**Summary of maximum atomic spin moment and density of states near the Fermi level across crystals that contain nickel**

Below are 15 crystals that contain nickel with their maximum atomic spin moment and density of states near the Fermi level. All values were calculated with revPBE in SIESTA 5.4.2. These calculations start from structures relaxed earlier with PBEsol.

```
crystal             max. spin moment of an atom (μB)  DOS within 0.2 eV of the Fermi level (states/eV per atom)
NiCu (C2/m)                                     0.21                                                        1.0
Ni3Cu (I4/mmm)                                  0.55                                                        1.2
NiPt (R-3m)                                     0.80                                                        1.4
Co4NiRu3 (Amm2)                                 1.47                                                        1.1
Co3Ni3Pt (R3m)                                  1.71                                                        1.2
CoNiPd (P3m1)                                   1.82                                                        1.2
Mn2Fe5Ni (Amm2)                                 2.25                                                        1.5
Fe4Ni (C2/m)                                    2.46                                                        0.9
Fe3Co4Ni (Amm2)                                 2.54                                                        0.9
FeNi3 (I4/mmm)                                  2.74                                                        1.0
FeNi6Pt (P4/mmm)                                2.91                                                        1.2
Fe5Ni2Pt3 (P4/mmm)                              2.91                                                        0.7
MnNiRhGe (F-43m)                                3.64                                                        0.8
MnNi2Sn (Heusler)                               3.66                                                        0.6
MnNiPdGe (F-43m)                                3.79                                                        0.5
```

On the whole, crystals with a larger maximum atomic spin moment have a lower density of states near the Fermi level, though not without exceptions. Mn2Fe5Ni has a larger maximum atomic spin moment than NiCu (2.25 μB against 0.21 μB), but its density of states near the Fermi level, 1.5 states/eV per atom, is higher than that of NiCu, 1.0 states/eV per atom. FeNi6Pt is another exception: its maximum atomic spin moment is larger than that of Fe4Ni (2.91 μB against 2.46 μB), yet its density of states near the Fermi level is higher (1.2 states/eV per atom against 0.9 states/eV per atom). The density of states near the Fermi level ranges from 0.5 states/eV per atom for MnNiPdGe up to 1.5 states/eV per atom for Mn2Fe5Ni.